### Calculated elastic constant C11, transverse speed of sound and heat capacity at 300 K of crystals of space group I-4m2 that contain silicon

This page gives calculated elastic constant C11, transverse speed of sound and heat capacity at 300 K for 12 crystals of space group I-4m2 that contain silicon. The calculations were done in UPET 0.3.1 at the PET-OMAD-S level.

```
crystal,C11 (GPa),transverse speed of sound (km/s),isobaric heat capacity at 300 K (J/(K·mol of atoms))
TiSi2C3,388.3,4.700,15.54
TaSi2C3,383.2,3.538,16.09
Si5C,194.9,4.920,18.82
Si5Ge,156.2,4.107,20.64
Si5Sn,136.4,3.414,21.04
TiNiRuSi2,221.2,3.096,21.90
NbNiRuSi2,265.7,3.062,21.99
ZrNiRuSi2,255.6,3.471,22.02
HfNiRuSi2,258.2,3.043,22.05
HfPtRuSi2,288.2,2.833,22.13
HfPdRuSi2,274.3,3.082,22.24
SiGe5,131.3,2.935,22.75
```

- SiGe5 comes out with the highest heat capacity at 300 K, at 22.75 J/(K·mol of atoms), while TiSi2C3 has the lowest heat capacity at 300 K, at 15.54 J/(K·mol of atoms).
- There is a rough trend that the transverse speed of sound is lower where the heat capacity at 300 K is higher.
- The trend breaks for ZrNiRuSi2 and TiNiRuSi2. ZrNiRuSi2 has a heat capacity at 300 K of 22.02 J/(K·mol of atoms) and TiNiRuSi2 one of 21.90 J/(K·mol of atoms), yet the transverse speed of sound is 3.471 km/s for ZrNiRuSi2 and 3.096 km/s for TiNiRuSi2, so higher for ZrNiRuSi2.
- The 3 crystals that contain carbon have a mean heat capacity at 300 K of 16.82 J/(K·mol of atoms), the others one of 21.86 J/(K·mol of atoms).